# Outward shift of the neighbours and maximum shift of a host atom of point defects in crystals that contain oxygen

The table lists the outward shift of the neighbours and maximum shift of a host atom of 13 point defects in crystals that contain oxygen, calculated with MACE-MPA-0 in MACE 0.3.16.

```
crystal     crystal structure                                                                               defect  mean outward shift of neighbours (Å)  max. shift of a host atom (Å)
AlGaIn2O6               P-6m2                                                  Al-on-In antisite, cell of 30 atoms                                -0.194                          0.199
MgZn4Cd3O8               P3m1                                            O vacancy (site 7 of 8), cell of 47 atoms                                -0.068                          0.528
PbSb2S3O3                  Cm                                            O vacancy (site 1 of 2), cell of 26 atoms                                 0.138                          0.698
SrHfO3                   Pnma                                            O vacancy (site 1 of 2), cell of 39 atoms                                 0.061                          0.116
Ba2TeO                   C2/m              O vacancy, +0.75% biaxial strain in the (11-20) plane, cell of 35 atoms                                 0.271                          0.326
LiAuO                    Cmme                                                         Au vacancy, cell of 23 atoms                                 0.018                          0.380
Ga2CdO4                spinel                                                         Ga vacancy, cell of 27 atoms                                 0.256                          0.310
Sr2LaRuO6                 R-3                                                  La-on-Sr antisite, cell of 30 atoms                                -0.114                          0.126
Si2GeO6                    C2                                            O vacancy (site 3 of 3), cell of 53 atoms                                -0.320                          0.571
SnPbO3                    R3c                                                  Sn-on-Pb antisite, cell of 30 atoms                                -0.054                          0.056
MgZnO2                  I-42d               Mg vacancy, +0.75% biaxial strain in the (001) plane, cell of 31 atoms                                 0.172                          0.175
SnSiO4                   Cmmm  O vacancy (next to 2 Si), +1.5% biaxial strain in the (001) plane, cell of 23 atoms                                 0.160                          0.879
Zn5Cd2O7                  R3m                                           Zn vacancy (site 3 of 5), cell of 41 atoms                                 0.258                          0.269
```

In this table, outward shift of the neighbours and maximum shift of a host atom show no clear relation. The O vacancy in Ba2TeO has the largest outward shift of the neighbours in the table, 0.271 Å, and the O vacancy in Si2GeO6 the smallest, -0.320 Å.